The following data cover 15 elemental crystals. Their bulk modulus, density of states near the Fermi level, Poisson's ratio and elastic constant C44 were calculated with PBE, using VASP 6.6.1.

```
crystal  structure  bulk modulus (GPa)  DOS within 0.2 eV of the Fermi level (states/eV per atom)  Poisson's ratio  C44 (GPa)
Si        P6_3/mmc                  89                                                        0.4             0.22      48.97
Sb            R-3m                  35                                                        0.1             0.22      28.62
Pm             fcc                  36                                                        1.4             0.25      29.45
La             fcc                  25                                                        1.9             0.25      19.68
Ti          P6/mmm                 112                                                        1.0             0.27      54.28
Cr             bcc                 264                                                        0.7             0.29      98.23
Zr          P6/mmm                  96                                                        1.0             0.30      33.55
Sc             fcc                  51                                                        2.0             0.31      31.52
Ti             hcp                 112                                                        1.1             0.32      43.47
Ni             hcp                 196                                                        2.1             0.33      56.19
Zr             hcp                  94                                                        1.0             0.34      25.71
Cu             fcc                 139                                                        0.3             0.34      78.29
Li             hcp                  14                                                        0.5             0.35       4.06
Si           Pm-3m                 102                                                        0.4             0.37      12.45
Sc             bcc                  53                                                        2.6             0.41      32.03
```

In this table the bulk modulus and the Poisson's ratio show no clear relation.